### Calculated defect formation energy, maximum shift of a host atom and outward shift of the neighbours of point defects in crystals that contain phosphorus

Using the unnamed code at the LDA level, we obtained the defect formation energy, maximum shift of a host atom and outward shift of the neighbours of 10 point defects in crystals that contain phosphorus, as listed below.

\begin{tabular}{lrrrrr}
\hline
crystal & crystal structure & defect & defect formation energy (eV) & max. shift of a host atom (Å) & mean outward shift of neighbours (Å) \\
\hline
MgZn2As2P4 & P-42m & Zn vacancy, cell of 35 atoms & 0.920 & 1.6 & 0.4 \\
Mg4P2Se & P4/mmm & P vacancy, cell of 27 atoms & 0.280 & 0.2 & 0.2 \\
MnRhP4 & P2/m & P-on-Mn antisite, cell of 24 atoms & 4.126 & 0.2 & 0.1 \\
EuRu4P12 & Im-3 & Ru-on-P antisite, cell of 34 atoms & 3.311 & 0.2 & 0.0 \\
LiFeP & P4/nmm & Li vacancy, cell of 23 atoms & 1.830 & 0.0 & 0.0 \\
Al5GaAs3P2N & Cm & P-on-As antisite (site 2 of 3), cell of 36 atoms & -0.303 & 0.1 & -0.1 \\
Ga2AsP & R3m & As vacancy (site 1 of 2), cell of 31 atoms & 3.025 & 0.2 & -0.2 \\
Al2AsP & R3m & P vacancy, cell of 51 atoms & 4.214 & 0.6 & -0.2 \\
Ga4PN3 & P-43m & N-on-P antisite, cell of 64 atoms & -1.977 & 0.2 & -0.2 \\
Ga2BP3 & Cc & B-on-Ga antisite (site 1 of 2), cell of 36 atoms & 0.964 & 0.3 & -0.3 \\
\hline
\end{tabular}

For these crystals, knowing the maximum shift of a host atom gives little indication of the outward shift of the neighbours. Among the crystals listed, the largest outward shift of the neighbours is found for the Zn vacancy in MgZn2As2P4, at 0.4 Å, while the B-on-Ga antisite in Ga2BP3 has the smallest, at -0.3 Å. A mean outward shift of the neighbours of -0.2 Å is found for the 4 crystals that contain gallium, and one of 0.1 Å for all others. All defects considered are neutral. Their energies are given for atoms exchanged with the pure elements.